Here we compare 13 point defects in crystals that contain silicon. For each one the table gives the change in volume per atom and distance to the site's neighbours. The values come from MACE-MPA-0 calculations in MACE.

```
crystal,crystal structure,defect,change in volume (%),mean distance to neighbours (Å)
Nb6AlSiC4,P-6m2,"Zn-doped, cell of 48 atoms",-0.02,3.02
ZrTiSi4,F222,"In-doped, cell of 36 atoms",1.64,2.96
CdCuAgSiSe4,I-4,"Bi-doped, cell of 32 atoms",1.55,2.89
K2SiPbTe4,C2/m,16.7% Al,0.27,2.87
ZrTiSi2,Pmc2_1,"In-doped, cell of 32 atoms",1.91,2.77
SiGe2Pb,P-4m2,"Bi-doped, cell of 32 atoms",3.15,2.77
Si5Sn,P2/m,"Sb-doped, cell of 24 atoms",-0.23,2.65
SiGe2Sn,Pm,"Al-doped, cell of 24 atoms",1.10,2.52
Si13Ge,R3m,2.56% P,-0.65,2.35
Ca2SiO4,I4/mmm,2.78% Se,5.36,2.27
Si2Ge3Sn,Cm,"B-doped, cell of 36 atoms",-2.10,2.18
SiC,wurtzite,"5.56% Al, −0.5% biaxial strain in the (0001) plane",0.18,1.98
Zn4SiSnO8,F-43m,"H-doped, cell of 56 atoms",1.33,1.51
```

At the top of the change in volume per atom scale stands Ca2SiO4 with 2.78% Se, with 5.36 %. At the bottom stands B-doped Si2Ge3Sn, with −2.10 %. The distance to the site's neighbours neither rises nor falls in any clear way with the change in volume per atom here.